### Results on Debye temperature and longitudinal speed of sound for crystals that contain tantalum

The table below lists Debye temperature and longitudinal speed of sound for 10 crystals that contain tantalum, all calculated at the SevenNet-l3i5 level with SevenNet.

| crystal | elastic Debye temperature (K) | longitudinal speed of sound (km/s) |
|---|---|---|
| TaNbC2 (Pmma) | 544.86 | 6.819 |
| TaNbC2 (P-6m2) | 532.24 | 6.760 |
| TaAlO4 (Pnc2) | 518.71 | 6.560 |
| TaVC2 (P-6m2) | 479.63 | 5.943 |
| Ta2NbSi6 (C222) | 441.02 | 6.097 |
| TiTa2Nb5C4 (P3m1) | 408.22 | 5.829 |
| Sr2TaRuO6 (C2/m) | 359.33 | 5.718 |
| ScTaInC (P3m1) | 340.52 | 4.864 |
| TaNbNi6 (Pmm2) | 337.14 | 5.172 |
| LuYZrTa (Pmm2) | 182.42 | 3.537 |

Where the Debye temperature is higher, the longitudinal speed of sound is usually higher too. The trend does not hold for TaVC2 and Ta2NbSi6. Although TaVC2 has the higher Debye temperature (479.63 K against 441.02 K), its longitudinal speed of sound is lower: 5.943 km/s against 6.097 km/s. The highest longitudinal speed of sound in the table belongs to TaNbC2 (Pmma), at 6.819 km/s, and the lowest to LuYZrTa, at 3.537 km/s.